# Tabulated Poisson's ratio and maximum atomic spin moment for crystals that contain nickel

In the table that follows, 8 crystals that contain nickel are listed together with their Poisson's ratio and maximum atomic spin moment, as calculated with r2SCAN in the unnamed code.

```
crystal,Poisson's ratio,max. spin moment of an atom (μB)
Ni7Pd (Fm-3m),0.29,0.87
MnNiSn (P6_3/mmc),0.35,3.93
MnNi2Sn (Heusler),0.36,3.85
Al2NiPt5 (I4/mmm),0.30,0.83
Fe2Ni4Pt3 (C2/m),0.34,3.28
MnNi2Sb (Heusler),0.41,3.86
Ni7Cu (Fm-3m),0.30,0.81
FeNiPd2 (P4/mmm),0.32,3.49
```

The maximum atomic spin moment tends to be larger where the Poisson's ratio is higher. The tendency does not hold for Ni7Cu and Ni7Pd. Here Ni7Cu has the higher Poisson's ratio (0.30, against 0.29 for Ni7Pd), but its maximum atomic spin moment, 0.81 μB, is smaller than the 0.87 μB found for Ni7Pd. At one end of the range lies MnNi2Sb, with a Poisson's ratio of 0.41, and at the other end lies Ni7Pd, with a Poisson's ratio of 0.29. Averaged over the 3 crystals that contain manganese, the Poisson's ratio amounts to 0.37. For the rest of the table the corresponding mean is 0.31.